Computed mean nearest-neighbour distance, electron affinity, minimum direct gap and layer spacing for sheets that contain antimony

The table lists the mean nearest-neighbour distance, electron affinity, minimum direct gap and layer spacing of 7 sheets that contain antimony, as calculated with LDA in CP2K.

\begin{tabular}{lrrrrr}
\hline
crystal & form & mean nearest-neighbour distance (Å) & electron affinity (eV) & minimum direct gap (eV) & layer spacing (Å) \\
\hline
GeBiSbTe4 & 2 layers & 2.9812 & 4.34 & 0.5 & 13.5073 \\
PbSb2Te4 & 2 layers & 3.0558 & 4.57 & 0.4 & 13.6546 \\
Sb2Te3 & 3 layers & 3.0177 & 4.63 & 0.3 & 9.9679 \\
BiSbTe3 & 2 layers & 3.0154 & 4.64 & 0.5 & 10.0368 \\
Bi5SbTe9 & 2 layers & 3.0544 & 4.68 & 0.5 & 10.0787 \\
BiSbTeSe2 & parallel, Se over Se & 2.8805 & 4.84 & 0.8 & 10.6022 \\
BiSbN2F2 & 2 layers & 2.0888 & 5.25 & 1.8 & 5.7340 \\
\hline
\end{tabular}

The electron affinity is largest for BiSbN2F2 and smallest for GeBiSbTe4, with values of 5.25 eV and 4.34 eV respectively. In general, the minimum direct gap is larger where the electron affinity is larger. Not all crystals follow this pattern. For Sb2Te3, the electron affinity is 4.63 eV and thus larger than the 4.34 eV of GeBiSbTe4, while the minimum direct gap of Sb2Te3 (0.3 eV) is smaller than that of GeBiSbTe4 (0.5 eV).